For 7 crystals of space group P-6m2, the table reports the densities of states near the Fermi level. These are calculated values: CP2K 2026.2 was used with LDA throughout. Before these calculations, all structures were relaxed with a different method, PBEsol. The mean atomic mass needs no calculation. It is given by the formula of each crystal.

```
crystal    mean atomic mass (u)  DOS within 0.2 eV of the Fermi level (states/eV per atom)
Ti7V                       48.3                                                       1.37
ZnCr4SnC2                  52.0                                                       0.88
ZnCr4GeC2                  46.3                                                       0.82
Fe3Ge2                     62.6                                                       0.72
ZnCr4SiC2                  40.7                                                       0.69
Sc2CuSnN4                  41.0                                                       0.41
ZnCu6Ge                    64.9                                                       0.30
```

In this table, the mean atomic mass and the density of states near the Fermi level show no clear relation to each other. The density of states near the Fermi level increases step by step along ZnCr4SiC2 0.69 states/eV per atom, ZnCr4GeC2 0.82 states/eV per atom, ZnCr4SnC2 0.88 states/eV per atom, where one element is exchanged for the one below it in the same group. Ti7V has the highest density of states near the Fermi level in this set, 1.37 states/eV per atom, while ZnCu6Ge has the lowest, 0.30 states/eV per atom.